Results for sheets that contain selenium: minimum direct gap, electron affinity and ionisation energy

For 8 sheets that contain selenium, the minimum direct gap, electron affinity and ionisation energy were calculated with PBEsol+D3 using GPAW. The results are given in the table below. Before the properties were calculated, each structure had been relaxed at the r2SCAN+D3(BJ) level.

<table>
<tr><th>crystal</th><th>form</th><th>minimum direct gap (eV)</th><th>electron affinity (eV)</th><th>ionisation energy (eV)</th></tr>
<tr><td>GaInSe2</td><td>2 layers</td><td>1.1</td><td>4.7</td><td>5.69</td></tr>
<tr><td>As2Se3</td><td>2 layers</td><td>0.7</td><td>4.5</td><td>5.10</td></tr>
<tr><td>Bi2Sb2Te5Se</td><td>3 layers</td><td>0.3</td><td>4.7</td><td>4.97</td></tr>
<tr><td>BiSbTeSe2</td><td>single layer</td><td>1.1</td><td>4.6</td><td>5.42</td></tr>
<tr><td>In2TeSe</td><td>2 layers</td><td>0.8</td><td>4.4</td><td>5.23</td></tr>
<tr><td>Sn3TeSe8</td><td>2 layers</td><td>0.8</td><td>5.3</td><td>5.52</td></tr>
<tr><td>InSe</td><td>2 layers</td><td>1.1</td><td>4.6</td><td>5.66</td></tr>
<tr><td>GaIn5Te3Se3</td><td>single layer</td><td>1.5</td><td>4.2</td><td>5.62</td></tr>
</table>

Of the crystals in the table, GaIn5Te3Se3 had the largest minimum direct gap (1.5 eV) and Bi2Sb2Te5Se the smallest minimum direct gap (0.3 eV). Crystals with a higher ionisation energy generally had a larger minimum direct gap, although the trend was not strict. An exception was GaInSe2, whose ionisation energy of 5.69 eV exceeded the 5.62 eV of GaIn5Te3Se3, while its minimum direct gap of 1.1 eV was smaller than the 1.5 eV of GaIn5Te3Se3. Averaged over the 4 crystals that contain indium, the minimum direct gap was 1.1 eV, whereas the average over the rest was 0.7 eV.